Calculated values: maximum atomic spin moment and ionisation energy of single layers

Calculation setup: PBEsol, code GPAW 26.7.0. The table gives maximum atomic spin moment and ionisation energy for 6 single layers.

```
crystal    max. spin moment of an atom (μB)  ionisation energy (eV)
MnCl2                                   4.3                    6.09
CrPS4                                   2.6                    5.65
MnGeP2Se6                               4.0                    4.92
CrClO                                   2.7                    5.52
TiCrCl6                                 2.8                    5.16
MnBiSbTe4                               4.0                    4.46
```

Sorted by maximum atomic spin moment, the ionisation energy values are scattered without a clear pattern.